## The minimum optical phonon frequency, transverse speed of sound, longitudinal speed of sound and shear modulus of crystals of space group C2/m

The minimum optical phonon frequency, transverse speed of sound, longitudinal speed of sound and shear modulus of 12 crystals of space group C2/m are listed below. They were computed with MACE, using MACE-MPA-0+D3(BJ).

| crystal | min. optical phonon at Γ (cm⁻¹) | transverse speed of sound (km/s) | longitudinal speed of sound (km/s) | shear modulus (GPa) |
|---|---|---|---|---|
| Sc2Se3 | 58 | 2.485 | 4.4 | 28.7 |
| HfTiSn2S8 | 43 | 2.527 | 4.6 | 29.1 |
| LaMg2TaO6 | -122 | 2.828 | 5.7 | 45.5 |
| Ce3TiO8 | -215 | 2.830 | 6.4 | 53.5 |
| Ce3HfO8 | 49 | 2.895 | 6.0 | 66.4 |
| AlInCu2O4 | 82 | 2.967 | 6.1 | 50.6 |
| Mg2Ge3O8 | 160 | 3.343 | 6.7 | 53.6 |
| MgZn6O7 | 122 | 3.458 | 6.8 | 75.9 |
| MgZn4O5 | 122 | 3.547 | 6.8 | 77.7 |
| Ca2TiPtO6 | -177 | 3.668 | 6.8 | 83.0 |
| MgSiO3 | 165 | 4.285 | 8.6 | 66.5 |
| Sc4AlInN6 | 157 | 5.320 | 8.9 | 146.1 |

Most crystals with a higher shear modulus also have a higher transverse speed of sound. The rule is not strict. MgZn4O5 and MgSiO3 go against this tendency. The shear modulus of MgZn4O5 is higher, 77.7 GPa against 66.5 GPa. Yet its transverse speed of sound is lower, 3.547 km/s against 4.285 km/s. Of all crystals in the table, Sc4AlInN6 has the highest shear modulus, at 146.1 GPa. The lowest shear modulus belongs to Sc2Se3, at 28.7 GPa. For Ce3HfO8 and MgSiO3, the shear modulus is nearly the same, 66.4 GPa against 66.5 GPa. The transverse speed of sound differs clearly, 2.895 km/s against 4.285 km/s.

In this table, an imaginary frequency is listed as a negative number. Such a frequency shows that the structure is not stable in this form.